Computed maximum atomic spin moment and maximum gap near the Fermi level of point defects in crystals that contain silicon

Calculations with mBJ in VASP 6.6.1 provided the maximum atomic spin moment and maximum gap near the Fermi level of the 13 point defects in crystals that contain silicon collected in the following table. The calculations rest on crystal structures obtained beforehand by relaxation with r2SCAN.

```
crystal     crystal structure                        defect  max. spin moment of an atom (μB)  max. gap near the Fermi level (eV)
SnSiO4                   Cmmm                         25% N                               0.7                               3.864
SiCO4                  I4_1md                        25% Ga                               0.4                               2.699
HfSiO4               I4_1/amd    Na-doped, cell of 36 atoms                               0.5                               4.151
Si3Ge2SnN8                 C2    Ga-doped, cell of 28 atoms                               0.6                               1.848
SiGe3O8                    C2    In-doped, cell of 24 atoms                               0.5                               4.454
Si3N4                  P6_3/m    In-doped, cell of 28 atoms                               0.4                               4.717
ZnSiO3                    R-3    Au-doped, cell of 40 atoms                               0.6                               3.066
Si2GeSnO8                  P1    Al-doped, cell of 24 atoms                               0.8                               2.617
AlAgSiO4                  I-4     B-doped, cell of 35 atoms                               0.2                               3.784
Mg3ZnSi4N8                 P1                       6.25% O                               0.3                               3.203
Si4GeSnC4                 I-4    Ga-doped, cell of 40 atoms                               0.2                               1.173
Si3Ge3N8                   R3    Bi-doped, cell of 28 atoms                               0.3                               1.371
SiGeO4                 C222_1  Si vacancy, cell of 23 atoms                               0.9                               1.577
```

No evident connection between the maximum atomic spin moment and the maximum gap near the Fermi level can be discerned in these data. Among the crystals in the table, In-doped Si3N4 has the largest maximum gap near the Fermi level, at 4.717 eV, and Ga-doped Si4GeSnC4 has the smallest maximum gap near the Fermi level, at 1.173 eV. On average, the maximum gap near the Fermi level is 2.173 eV for the 6 crystals that contain germanium and 3.641 eV for the others.